# Band gap, density and volume per atom of crystals that contain lead

For 8 crystals that contain lead I calculated band gap, density and volume per atom with r2SCAN. The runs were done in VASP 6.6.1, and the results are in the table. The mean atomic mass is not a calculated result. It follows directly from the formula.

| crystal | structure | band gap (eV) | mean atomic mass (u) | density (g/cm³) | volume per atom (Å³) |
|---|---|---|---|---|---|
| CdPb5Te6 | C2/m | 0.57 | 159.5 | 7.833 | 33.814 |
| SiGePb2 | C2/m | 0.00 | 128.8 | 6.973 | 30.668 |
| NaPb3 | P4/mmm | 0.00 | 161.1 | 9.158 | 29.218 |
| Ge6SnPb | P3m1 | 0.00 | 95.2 | 5.955 | 26.552 |
| SiGe6Pb | Amm2 | 0.00 | 83.9 | 5.685 | 24.501 |
| Cu2GePbSe2S2 | C2 | 1.06 | 78.6 | 5.763 | 22.653 |
| MgPbS2 | Pmmn | 1.45 | 73.9 | 5.510 | 22.272 |
| Hf2SiPbO8 | Pm | 1.95 | 60.0 | 8.589 | 11.603 |

Volume per atom ranges from 11.603 Å³ for Hf2SiPbO8 to 33.814 Å³ for CdPb5Te6. Crystals with a larger volume per atom tend to have a higher mean atomic mass as well, though not without exceptions. Compare CdPb5Te6 with NaPb3: volume per atom 33.814 Å³ against 29.218 Å³, so CdPb5Te6 has the larger volume per atom. Its mean atomic mass, 159.5 u, is still lower than the 161.1 u of NaPb3.